Effective electron mass, mean nearest-neighbour distance, band gap and formation energy for crystals of three elements

The table below gives the effective electron mass, mean nearest-neighbour distance, band gap and formation energy of 8 crystals of three elements, which I calculated with GAM in VASP.

| crystal | structure | electron mass (mₑ) | mean nearest-neighbour distance (Å) | band gap (eV) | formation energy (eV/atom) |
|---|---|---|---|---|---|
| Al7Sb3As4 | R3m | 0.1 | 2.5502 | 0.36 | 0.289 |
| GaIn6P7 | R3 | 0.1 | 2.5089 | 1.08 | -0.113 |
| Ga2SiS | I-42d | 0.1 | 2.4343 | 1.38 | -0.232 |
| Al5Sb3P2 | R3m | 0.2 | 2.5043 | 0.34 | 0.331 |
| SrCa2Te3 | P-3m1 | 0.4 | 3.2878 | 1.76 | -1.278 |
| SrCa2Se3 | P-3m1 | 0.4 | 3.0595 | 2.26 | -1.637 |
| AgPN2 | I-42d | 0.5 | 1.8558 | 2.15 | 0.050 |
| SrB2C2 | I4/mcm | 1.2 | 1.8204 | 0.54 | -0.016 |

I see a general tendency for the band gap to decrease as the formation energy increases. The tendency does not hold for AgPN2 and GaIn6P7. Although AgPN2 has the higher formation energy, 0.050 eV/atom compared with -0.113 eV/atom, its band gap of 2.15 eV is larger than the 1.08 eV of GaIn6P7. The formation energy is highest for Al5Sb3P2 and lowest for SrCa2Se3. Taking only the 3 crystals that contain strontium, the mean formation energy is -0.977 eV/atom, compared with 0.065 eV/atom for all other entries.